The values of mean nearest-neighbour distance and density of states near the Fermi level shown here for 12 crystals that contain molybdenum were obtained from calculations with LDA, run in SIESTA 5.4.2. The mean atomic mass is not a result of the calculations, but follows directly from the chemical formula.

| crystal | mean atomic mass (u) | mean nearest-neighbour distance (Å) | DOS within 0.2 eV of the Fermi level (states/eV per atom) |
|---|---|---|---|
| ScHfW2Mo2 (Imm2) | 131 | 2.784 | 0.684 |
| WMo (Cmme) | 140 | 2.706 | 0.557 |
| TaAlW5Mo (R3m) | 153 | 2.686 | 0.646 |
| IrRu5WMo (Amm2) | 122 | 2.656 | 0.830 |
| AgMo (P4/nmm) | 102 | 2.654 | 0.752 |
| MoSi2 (I4/mmm) | 51 | 2.575 | 0.084 |
| RuMoGe2 (P2_1) | 86 | 2.458 | 0.639 |
| ReMoS4 (P-6m2) | 68 | 2.387 | 0.526 |
| Hf2Nb2MoC5 (R-3m) | 70 | 2.222 | 0.308 |
| MoC (P6_3/mmc) | 54 | 2.172 | 0.348 |
| Ta2WMoN4 (P3m1) | 87 | 2.159 | 0.293 |
| Mo2N (R-3m) | 69 | 2.121 | 0.557 |

- Among these crystals, IrRu5WMo has the highest density of states near the Fermi level, 0.830 states/eV per atom, and MoSi2 has the lowest, 0.084 states/eV per atom.
- There is a general tendency for a higher density of states near the Fermi level to go with a higher mean atomic mass.
- The tendency does not hold for IrRu5WMo and TaAlW5Mo. Although the density of states near the Fermi level of IrRu5WMo is higher (0.830 states/eV per atom compared with 0.646 states/eV per atom), its mean atomic mass of 122 u is lower than the 153 u of TaAlW5Mo.
- Here, too, the tendency does not hold. For AgMo, the density of states near the Fermi level is higher than for WMo (0.752 states/eV per atom and 0.557 states/eV per atom), whereas the mean atomic mass is lower (102 u and 140 u).
- For TaAlW5Mo and RuMoGe2, the density of states near the Fermi level is nearly equal (0.646 states/eV per atom against 0.639 states/eV per atom), whereas the mean atomic mass differs markedly (153 u against 86 u).